# Table of mean nearest-neighbour distance and effective electron mass for crystals that contain bismuth

I calculated mean nearest-neighbour distance and effective electron mass for 10 crystals that contain bismuth with MS2, using VASP 6.6.1. The results are collected in the table below.

| crystal | structure | mean nearest-neighbour distance (Å) | electron mass (mₑ) |
|---|---|---|---|
| Sc2AlBiO6 | R3 | 2.006 | 0.8 |
| NbPb2BiO6 | Pmm2 | 2.089 | 0.6 |
| SrBi2O6 | P-31m | 2.173 | 0.4 |
| CuBiF4 | R-3m | 2.296 | 0.9 |
| CuBiCl4 | R-3m | 2.420 | 0.9 |
| BiSeBr | Pnma | 2.845 | 0.4 |
| Bi4Se4I3Br | Pm | 2.878 | 0.3 |
| BiSeI | Pnma | 2.892 | 0.3 |
| Cs2AgBiCl6 | Fm-3m | 2.922 | 0.4 |
| CsBiS2 | R-3m | 3.013 | 0.3 |

In most cases a larger mean nearest-neighbour distance goes along with a smaller effective electron mass. CuBiCl4 and NbPb2BiO6 are an exception. CuBiCl4 has the larger mean nearest-neighbour distance (2.420 Å against 2.089 Å). Yet its effective electron mass is larger, at 0.9 mₑ against 0.6 mₑ. I find the largest mean nearest-neighbour distance for CsBiS2 (3.013 Å) and the smallest for Sc2AlBiO6 (2.006 Å).